## Calculated densities of states near the Fermi level of crystals that contain palladium

The table below contains 12 crystals that contain palladium, together with their densities of states near the Fermi level as calculated in the unnamed plane-wave code with r2SCAN. The geometries used here come from a relaxation carried out beforehand with PBE. The mean atomic masses are obtained from the formulas, not from the calculations.

| crystal | structure | mean atomic mass (u) | DOS within 0.2 eV of the Fermi level (states/eV per atom) |
|---|---|---|---|
| PdPtSi | P-62m | 109.86 | 0.18 |
| NiPdSiGe | Pm | 66.46 | 0.27 |
| Ni2Pd2Si3Ge | Pm | 60.89 | 0.27 |
| NiPdSi2 | Pmn2_1 | 55.32 | 0.29 |
| InAgAuPd | R-3m | 131.52 | 0.29 |
| Mg3Al2Pd3 | Pmm2 | 55.77 | 0.32 |
| PdBi2 | C2/m | 174.79 | 0.36 |
| Hg2PdPt | C2/m | 175.67 | 0.37 |
| AuPd3Sn4 | C2/m | 123.88 | 0.42 |
| La3Ga2TlPd3 | P-6 | 119.98 | 0.65 |
| PdPtF6 | R-3 | 51.94 | 1.06 |
| HfPdO3 | R-3 | 66.58 | 1.10 |

The density of states near the Fermi level ranges from 0.18 states/eV per atom for PdPtSi to 1.10 states/eV per atom for HfPdO3. No clear connection between the density of states near the Fermi level and the mean atomic mass can be seen among these crystals.